We calculated the work function and surface energy of 19 films with (0001) faces with PBE, using GPAW, and list them in the table.

| crystal | crystal structure | film | work function (eV) | surface energy (J/m²) |
|---|---|---|---|---|
| Sc(0001) | hcp | 20.6 Å | 3.465 | 1.3 |
| NbC(0001) | P6_3/mmc | 4.4 Å | 3.589 | 2.0 |
| CuS(0001) | P6_3/mmc | 22.0 Å | 3.737 | 0.6 |
| Cd(0001) | hcp | 13.2 Å | 3.779 | 0.2 |
| Sn3Bi2(0001) | P-3m1 | 21.0 Å | 3.814 | 0.3 |
| TaW3(0001) | R-3m | 5.6 Å | 4.023 | 3.4 |
| TaSi2(0001) | P6_222 | 19.8 Å | 4.231 | 2.3 |
| WSi2(0001) | P6_222 | 13.3 Å | 4.277 | 1.9 |
| MnZn3(0001) | P6_3/mmc | 4.3 Å | 4.282 | 1.0 |
| InMo3Te3(0001) | P6_3/m | 6.9 Å | 4.342 | 0.7 |
| Al2Cu(0001) | CdI2 type | 6.2 Å | 4.353 | 1.1 |
| Ag(0001) | hcp | 19.1 Å | 4.388 | 0.8 |
| Te(0001) | P3_221 | 13.9 Å | 4.548 | 0.5 |
| Ag3Au(0001) | P6_3/mmc | 7.2 Å | 4.634 | 0.7 |
| Re(0001) | P6_3/mmc | 4.5 Å | 4.766 | 2.6 |
| CuAu2(0001) | P-3m1 | 6.7 Å | 4.924 | 0.6 |
| Pd2Rh(0001) | CdI2 type | 6.7 Å | 5.075 | 1.3 |
| Rh3Mo(0001) | P6_3/mmc | 6.6 Å | 5.126 | 2.3 |
| Ir(0001) | hcp | 15.6 Å | 5.557 | 2.2 |

The work function ranges from 3.465 eV for Sc(0001) up to 5.557 eV for Ir(0001). For these crystals, there is no evident connection between the work function and the surface energy. Although the work function of TaSi2(0001) (4.231 eV) is close to that of MnZn3(0001) (4.282 eV), their surface energies differ clearly: 2.3 J/m² against 1.0 J/m².